## Calculated band gap and mean nearest-neighbour distance of films that contain zinc

The following table contains calculated band gap and mean nearest-neighbour distance for 10 films that contain zinc. The calculations were done with PBEsol in GPAW 26.7.0.

| crystal | crystal structure | film | band gap (eV) | mean nearest-neighbour distance (Å) |
|---|---|---|---|---|
| ZnIn4(001) | – | 13 Å, Zn at the surface | 0.000 | 2.881 |
| ZnCd3Te4(010) | Cm | 6.8 Å | 1.919 | 2.680 |
| ZnAu2Pd3(11-20) | – | 8 Å, Zn at the surface | 0.000 | 2.629 |
| ZnCu(10-10) | R-3m | 3.8 Å | 0.000 | 2.482 |
| Zn3TeSeS(11-20) | P3m1 | 6.0 Å | 1.836 | 2.369 |
| Zn2TeS(11-20) | R3m | 6.1 Å | 1.720 | 2.352 |
| MgZn2S3(11-20) | P3m1 | 5.8 Å | 2.643 | 2.289 |
| ZnS(110) | zinc blende | 7.6 Å | 2.465 | 2.266 |
| ZnO(110) | rock salt | 7.5 Å | 0.000 | 2.057 |
| Zn2C(001) | P4_2/mnm | 6.6 Å | 0.000 | 1.942 |

ZnIn4(001) has the largest mean nearest-neighbour distance in the table, at 2.881 Å, while the smallest mean nearest-neighbour distance, 1.942 Å, belongs to Zn2C(001). I could not identify a clear trend linking the mean nearest-neighbour distances to the band gaps in this set.